# Band gaps of crystals that contain molybdenum from calculation

Calculations with rVV10 in Quantum ESPRESSO 7.5 supply the band gaps of 17 crystals that contain molybdenum, and the table collects the results. It should be kept in mind that the geometries come from a prior relaxation with PBE+D3(BJ). Mean atomic mass is included for comparison, but it comes from the formula and not from the calculations.

| crystal | band gap (eV) | mean atomic mass (u) |
|---|---|---|
| VWMo2S8 (Pmm2) | 0.00 | 56.9 |
| TiMo3Se3S5 (P3m1) | 0.00 | 61.1 |
| Mo2SeS3 (P2_1/m) | 0.65 | 61.2 |
| Mo2SeS3 (Pmm2) | 0.69 | 61.2 |
| WMoS4 (P-6m2) | 0.75 | 68.0 |
| WMoS4 (Pmma) | 0.71 | 68.0 |
| ReMoS4 (Cm) | 0.00 | 68.4 |
| MoSeS (P3m1) | 0.47 | 69.0 |
| MoSeS (R3m) | 0.62 | 69.0 |
| MoSeS (P-6m2) | 0.64 | 69.0 |
| Mo2Se3S (C2/m) | 0.63 | 76.8 |
| Mo4Se7S (Pm) | 0.66 | 80.7 |
| TaWMo2Se8 (P-6m2) | 0.00 | 99.0 |
| WMoSe4 (C2/m) | 0.74 | 99.3 |
| MoTeSe (R3m) | 0.49 | 100.8 |
| W3MoSe8 (P-6m2) | 0.75 | 106.6 |
| WMoTe2Se2 (Imm2) | 0.59 | 115.5 |

Comparing the mean atomic mass with the band gap across the table, we find no consistent pattern connecting them. Although TiMo3Se3S5 and Mo2SeS3 (P2_1/m) hardly differ in mean atomic mass (61.1 u and 61.2 u), they are clearly apart in band gap, the values being 0.00 eV for TiMo3Se3S5 and 0.65 eV for Mo2SeS3 (P2_1/m).